The density of states near the Fermi level and density of states at the Fermi level tabulated here were calculated for 6 films that contain silicon. The calculations used PBEsol and were run in Quantum ESPRESSO.

```
crystal	crystal structure	film	DOS within 0.2 eV of the Fermi level (states/eV per atom)	DOS at the Fermi level (states/eV per atom)
BaSi(001)	Cmcm	10.2 Å	0.8	0.67
PdSi(100)	Pnma	8.3 Å	0.4	0.33
NiSi(010)	Pmmn	8.2 Å	0.3	0.26
NiSi2(111)	fluorite	9.3 Å	0.3	0.30
TiSi(010)	Pnma	5.4 Å	0.6	0.54
Ni2SiGe(010)	Pmc2_1	16.9 Å	0.4	0.46
```

The density of states at the Fermi level and the density of states near the Fermi level broadly rise together: entries whose density of states at the Fermi level is higher mostly have a density of states near the Fermi level that is higher too. In terms of density of states at the Fermi level, BaSi(001) (0.67 states/eV per atom) and NiSi(010) (0.26 states/eV per atom) mark the two ends of the range. The 3 crystals that contain nickel have a mean density of states at the Fermi level of 0.34 states/eV per atom, against 0.51 states/eV per atom for the rest.